## Computed values of density and formation energy for crystals of space group Pa-3

Calculated values of the density and formation energy are given below for 9 crystals of space group Pa-3. They were obtained with PBE, using VASP.

```
crystal  density (g/cm³)  formation energy (eV/atom)
SnS2O6             3.470                       −1.25
CuS2               4.298                       −0.10
FeS2               5.048                       −0.51
GaHO2              5.490                       −1.43
NbAs2              6.230                        0.16
MnTe2              6.898                       −0.13
PdTe2              8.037                       −0.29
FeTe2              8.360                       −0.14
IrO2              12.417                       −0.70
```

At one end of the range lies NbAs2, with a formation energy of 0.16 eV/atom, and at the other end lies GaHO2, with a formation energy of −1.43 eV/atom. No clear relation between the density and the formation energy can be discerned in this table. Of the crystals listed, 3 contain oxygen. Their mean formation energy is −1.13 eV/atom, against −0.17 eV/atom for the others.